**Calculated density and mean nearest-neighbour distance across crystals that contain germanium**

VASP was used to compute the density and mean nearest-neighbour distance of 6 crystals that contain germanium with r2SCAN. The table collects the results. The mean atomic mass is bookkeeping. It follows from the formula of each crystal.

```
crystal          density (g/cm³)  mean atomic mass (u)  mean nearest-neighbour distance (Å)
SiGe3Sn4 (P3m1)             5.27                    90                                2.634
Ge5C (I-4m2)                5.50                    63                                2.271
VGe2B (P3m1)                5.62                    52                                2.201
Ge3SnPb3C (Cm)              7.37                   121                                2.438
Ni2Ge (Pnma)                9.09                    63                                2.362
Ru4GeP (P4mm)               9.97                    85                                2.323
```

Crystals with a higher mean atomic mass mostly have a larger mean nearest-neighbour distance as well. The rule is not strict, though. Ge3SnPb3C and SiGe3Sn4 go against the trend. The mean atomic mass is 121 u for Ge3SnPb3C and 90 u for SiGe3Sn4. But the mean nearest-neighbour distance is 2.438 Å for Ge3SnPb3C and 2.634 Å for SiGe3Sn4, so it is smaller for Ge3SnPb3C. The mean nearest-neighbour distance ranges from 2.201 Å for VGe2B up to 2.634 Å for SiGe3Sn4.